**Elastic constant C44, formation energy, elastic constant C11 and elastic constant C33 in crystals that contain aluminium**

Here are 16 crystals that contain aluminium, each with its elastic constant C44, formation energy, elastic constant C11 and elastic constant C33 as calculated by SevenNet-0. The calculations were run in SevenNet.

<table>
<tr><th>crystal</th><th>structure</th><th>C44 (GPa)</th><th>formation energy (eV/atom)</th><th>C11 (GPa)</th><th>C33 (GPa)</th></tr>
<tr><td>CaZrAl2O6</td><td>P4/mmm</td><td>110.2</td><td>-2.9280</td><td>359</td><td>344.27</td></tr>
<tr><td>MgZrAl2O6</td><td>P4/mmm</td><td>86.9</td><td>-2.6601</td><td>387</td><td>351.55</td></tr>
<tr><td>MgAlInO4</td><td>R3m</td><td>60.2</td><td>-2.4337</td><td>229</td><td>240.14</td></tr>
<tr><td>Zr3HfAlInN2</td><td>P3m1</td><td>47.8</td><td>-1.1008</td><td>189</td><td>194.91</td></tr>
<tr><td>AlB2AsP2</td><td>I-4m2</td><td>47.7</td><td>-0.2184</td><td>171</td><td>160.54</td></tr>
<tr><td>ScAlIn2N4</td><td>P3m1</td><td>45.3</td><td>-0.6698</td><td>215</td><td>222.83</td></tr>
<tr><td>Ti2AlBiO6</td><td>R3</td><td>41.3</td><td>-2.4222</td><td>232</td><td>198.63</td></tr>
<tr><td>YScAlInO6</td><td>R3</td><td>40.1</td><td>-2.8185</td><td>261</td><td>196.31</td></tr>
<tr><td>La2ScAlO6</td><td>R-3</td><td>36.0</td><td>-3.4411</td><td>262</td><td>258.26</td></tr>
<tr><td>Mn3Al3Ir2</td><td>P-6m2</td><td>31.7</td><td>-0.4169</td><td>222</td><td>228.58</td></tr>
<tr><td>Al3AsP2</td><td>P3m1</td><td>30.8</td><td>-0.5938</td><td>134</td><td>147.83</td></tr>
<tr><td>GaAlP2</td><td>R3m</td><td>26.1</td><td>-0.5411</td><td>121</td><td>126.41</td></tr>
<tr><td>AlGaIn3P5</td><td>R3m</td><td>25.1</td><td>-0.3175</td><td>103</td><td>106.67</td></tr>
<tr><td>AlInSbAs</td><td>P3m1</td><td>16.4</td><td>-0.2198</td><td>68</td><td>85.66</td></tr>
<tr><td>VMnZnAl9</td><td>P-6m2</td><td>9.1</td><td>-0.1394</td><td>147</td><td>102.56</td></tr>
<tr><td>Al8Co</td><td>I4/mmm</td><td>5.9</td><td>-0.1026</td><td>81</td><td>117.87</td></tr>
</table>

No crystal here exceeds MgZrAl2O6 in elastic constant C33, which reaches 351.55 GPa, and none falls below AlInSbAs, at 85.66 GPa. Crystals with a higher elastic constant C11 tend to have a higher elastic constant C33 as well. One exception is YScAlInO6. Its elastic constant C11 of 261 GPa is higher than the 222 GPa of Mn3Al3Ir2, but its elastic constant C33, at 196.31 GPa, is lower than that of Mn3Al3Ir2, at 228.58 GPa.